The table below gives calculated values of the density and volume per atom for 15 crystals of space group I-43m. All calculations used PBE as implemented in VASP 6.6.1.

```
crystal  density (g/cm³)  volume per atom (Å³)
ScZr3N4             6.66                  11.7
NiGe3O4             5.82                  12.1
Hf4C3              13.37                  13.3
P4C                 3.17                  14.2
B3As5               5.74                  14.7
Mo3Si4              6.08                  15.6
MnO                 3.43                  17.2
Zr4Si3              5.54                  19.2
Si3Sn2              5.06                  21.1
CaO                 2.04                  22.8
Mg7O                1.66                  23.3
Sn4C                6.06                  26.7
WSe4                4.88                  34.0
Na                  1.01                  37.9
K4Sn                1.48                  61.6
```

At 61.6 Å³, the volume per atom of K4Sn is the largest in the table. That of ScZr3N4, 11.7 Å³, is the smallest. Across the table, volume per atom and density broadly move in opposite directions. Exceptions do occur. Sn4C has a larger volume per atom than P4C (26.7 Å³ against 14.2 Å³), yet its density is higher (6.06 g/cm³ against 3.17 g/cm³). Although Sn4C has the larger volume per atom, it is the denser of the two because its atoms are heavier on average (97.4 u against 27.2 u for P4C). Density is the mean atomic mass divided by the volume per atom, so the higher mean mass outweighs the larger volume. The 3 crystals that contain tin have a mean volume per atom of 36.5 Å³, compared with 19.7 Å³ for the rest.